For 11 crystals that contain oxygen, the band gaps were calculated with r2SCAN, using GPAW 26.7.0, and the results are collected in the following table. Of the quantities listed, only the mean atomic mass is independent of the calculations, since it is fixed by the formula.

```
crystal     structure  mean atomic mass (u)  band gap (eV)
MgZnGeO4         C2/m                  32.3            3.0
Zr3SiO8          Pmmm                  35.8            1.9
K3TaV2O9       P4/mmm                  36.3            0.3
Mg4Ta2O9        P-3c1                  40.2            4.8
TiSnO3           I4/m                  42.9            1.5
SrMnO2         P4/mmm                  43.6            0.0
Sr2MgWO6       P4/mbm                  47.9            0.0
BaSrPb2O6        Imm2                  73.5            0.5
Ag2O        CdI2 type                  77.2            0.0
Hf2TiPb3O9     P4/mmm                  78.0            2.0
Hf2SnPb3O9         Cm                  82.8            3.5
```

Although the mean atomic mass of Ag2O (77.2 u) is close to that of Hf2TiPb3O9 (78.0 u), their band gap differs markedly: 0.0 eV against 2.0 eV. The table offers no clear connection between the mean atomic mass of a crystal and its band gap. A mean band gap of 0.2 eV is found for the 3 crystals that contain strontium, as against 2.1 eV for the rest of the table.